## The band gaps of crystals of four elements, as calculated

Here are 8 crystals of four elements with their band gaps, calculated with PBE0 using VASP. All structures had been relaxed beforehand with PBE. As for the mean atomic mass, that is taken from the formula rather than calculated.

```
crystal      structure  band gap (eV)  mean atomic mass (u)
In6Sb3As2P        P31m           0.69                102.92
BaSrTi2O6         P4mm           4.02                 41.67
CsCrP2Se7           C2           2.86                 72.70
TiTlPSe5          C2/m           2.38                 84.76
Ba4TiSn3O12      Im-3m           4.25                 57.27
TaVIn2O8          Amm2           5.47                 49.13
CsLaTeSe          Pmm2           3.33                119.60
KLaTi2O6          Amm2           4.29                 36.97
```

Crystals with a larger band gap mostly have a lower mean atomic mass, though not in every case. Against this, CsLaTeSe has a larger band gap than TiTlPSe5 (3.33 eV against 2.38 eV), while its mean atomic mass is higher: 119.60 u against 84.76 u.